For this part of the report we calculated the density of states near the Fermi level and change in volume per atom of 7 point defects in crystals that contain silicon using optB88-vdW in CP2K 2026.2, and the results are collected in the table.

| crystal | crystal structure | defect | DOS within 0.4 eV of the Fermi level (states/eV per atom) | change in volume (%) |
|---|---|---|---|---|
| SiGeSn2 | Pmm2 | 12.5% As, +0.5% biaxial strain in the (001) plane | 0.17 | -0.7 |
| HfTiSi4 | Amm2 | 12.5% Ga | 0.26 | 0.9 |
| TaWMo2Si8 | Pmmm | 6.25% In | 0.27 | 3.0 |
| PtSi | Pnma | 25% Ag | 0.32 | 3.8 |
| NbSi2 | P6_422 | 5.56% As | 0.33 | 0.7 |
| Ni4Pt3SiGe3 | P3m1 | 11.1% Sb | 0.41 | 1.6 |
| LaPd2Si2 | I4/mmm | 10% Al, +1.5% biaxial strain in the (001) plane | 0.54 | 0.6 |

Comparing the density of states near the Fermi level with the change in volume per atom does not show a clear pattern for these crystals.